# Computed volume per atom, effective electron mass and density in crystals of three elements

The table below lists the volume per atom, effective electron mass and density of 6 crystals of three elements, which I calculated with PBE in VASP. Unlike the other values, the mean atomic mass follows from the chemical formula and not from the calculations.

```
crystal  structure  volume per atom (Å³)  mean atomic mass (u)  electron mass (mₑ)  density (g/cm³)
SnPb2O4   P4_2/mbc                18.431                  85.3               0.325             7.69
MgMnSe2         Cm                26.361                  59.3               3.534             3.74
SrTiO3      I4/mcm                12.227                  36.7               0.612             4.98
Sc5InN6       Cmmm                11.800                  35.3               0.272             4.97
Sc2GaN3       P3m1                13.636                  33.6               0.251             4.09
TiSiO4       P-3m1                20.578                  23.3               1.265             1.88
```

If we sort the table by effective electron mass, Sc2GaN3 comes at one end with 0.251 mₑ and MgMnSe2 at the other with 3.534 mₑ. If I compare two crystals from the table, the one with the larger effective electron mass more often than not has the larger volume per atom. Not every pair fits. For SrTiO3 and SnPb2O4 the effective electron mass is 0.612 mₑ and 0.325 mₑ, the volume per atom 12.227 Å³ and 18.431 Å³, so SrTiO3 has the smaller volume per atom in spite of its larger effective electron mass. The densities I get from PBE are usually slightly too low, because the volumes come out slightly larger than measured.